Films that contain iron and their calculated maximum atomic spin moment, density of states near the Fermi level and surface energy

The following table summarises the maximum atomic spin moment, density of states near the Fermi level and surface energy of 9 films that contain iron, each calculated with PBEsol as implemented in the unnamed code.

| crystal | crystal structure | film | max. spin moment of an atom (μB) | DOS within 0.2 eV of the Fermi level (states/eV per atom) | surface energy (J/m²) |
|---|---|---|---|---|---|
| Fe2Ni3(10-11) | R-3m | 6.4 Å | 2.79 | 1.228 | 2.78 |
| Fe2Co4Ni(100) | C2/m | 5.0 Å | 2.58 | 1.128 | 2.94 |
| FeCo2Pt(110) | Pmmm | 6.3 Å | 2.86 | 1.126 | 2.21 |
| Fe5Ni2(100) | C2/m | 12.2 Å | 2.62 | 1.095 | 2.70 |
| Fe2Ni(100) | C2/m | 12.3 Å | 2.76 | 0.962 | 2.46 |
| Fe2Co(010) | Fmmm | 6.0 Å | 2.68 | 0.889 | 2.75 |
| GaFe3(311) | Cu3Au type | 5.4 Å | 2.73 | 0.862 | 2.55 |
| FeCoB(110) | Fmmm | 7.1 Å | 2.52 | 0.758 | 3.01 |
| MnFeB2(100) | Pmn2_1 | 4.4 Å | 2.30 | 0.629 | 3.56 |

Looking down the table, one sees that the maximum atomic spin moment mostly runs opposite to the surface energy: crystals with a higher surface energy usually have a smaller maximum atomic spin moment. The trend does not hold for Fe2Ni3(10-11) and Fe5Ni2(100). Although Fe2Ni3(10-11) has the higher surface energy of the two (2.78 J/m² against 2.70 J/m²), its maximum atomic spin moment is larger than that of Fe5Ni2(100) (2.79 μB against 2.62 μB).